**Computed values of maximum atomic spin moment and minimum direct gap for crystals of space group Fddd**

This table holds calculated maximum atomic spin moment and minimum direct gap for 6 crystals of space group Fddd. I ran the calculations in VASP at the PBE level. I did not calculate the mean atomic mass. It follows directly from the formula of each crystal.

| crystal | max. spin moment of an atom (μB) | mean atomic mass (u) | minimum direct gap (eV) |
|---|---|---|---|
| Cr2SiO4 | 3.181 | 28 | 1.750 |
| MgMn2O4 | 3.536 | 28 | 1.134 |
| CaMn2O4 | 3.484 | 31 | 1.564 |
| SrMn2O4 | 3.478 | 37 | 1.789 |
| Mn2CdO4 | 3.549 | 41 | 0.984 |
| Mn2HgO4 | 3.539 | 53 | 0.550 |

The minimum direct gap of SrMn2O4, 1.789 eV, is the largest in the table, and that of Mn2HgO4, 0.550 eV, is the smallest. I find that a larger maximum atomic spin moment usually goes with a smaller minimum direct gap here. I note SrMn2O4 and Cr2SiO4 as one departure from the rule. The maximum atomic spin moment of SrMn2O4 (3.478 μB) is larger than that of Cr2SiO4 (3.181 μB), and still its minimum direct gap, 1.789 eV, is larger than 1.750 eV.